Calculated band gap, maximum zone-centre phonon frequency without LO shift, minimum optical phonon frequency and mean nearest-neighbour distance of crystals that contain germanium

Listed below are the band gap, maximum zone-centre phonon frequency without LO shift, minimum optical phonon frequency and mean nearest-neighbour distance of 8 crystals that contain germanium. All values were calculated with GFN1-xTB in tblite.

```
crystal            band gap (eV)  max. phonon at Γ, no LO shift (cm⁻¹)  min. optical phonon at Γ (cm⁻¹)  mean nearest-neighbour distance (Å)
SiGe5 (P3m1)                 0.2                                 317.4                            48.44                               2.4908
Si2Ge (I-4m2)                0.4                                 432.6                            82.07                               2.4445
Ge3C (R3m)                   0.0                                 509.4                            62.95                               2.1747
TiGe3C4 (P3m1)               1.0                                 738.6                            85.98                               1.9672
HfSi5Ge2C4 (Pmm2)            0.2                                 740.7                            56.35                               2.0822
NbSi4Ge2C3 (P3m1)            0.0                                 754.8                           -34.69                               2.0811
TaSi4Ge2C3 (P3m1)            0.0                                 755.0                           -30.74                               2.0725
Si4GePbN8 (F-43m)            2.0                                 803.7                           146.32                               1.9420
```

Averaged over the 5 crystals that contain carbon, the band gap is 0.2 eV. The remaining crystals average 0.9 eV. As a tendency, a larger band gap is found together with a higher minimum optical phonon frequency. Ge3C runs against this tendency: its minimum optical phonon frequency is higher than that of SiGe5 (62.95 cm⁻¹ vs. 48.44 cm⁻¹), but its band gap is smaller (0.0 eV vs. 0.2 eV). In the table, imaginary frequencies appear with a negative sign. Such a mode means that the structure is not stable as given.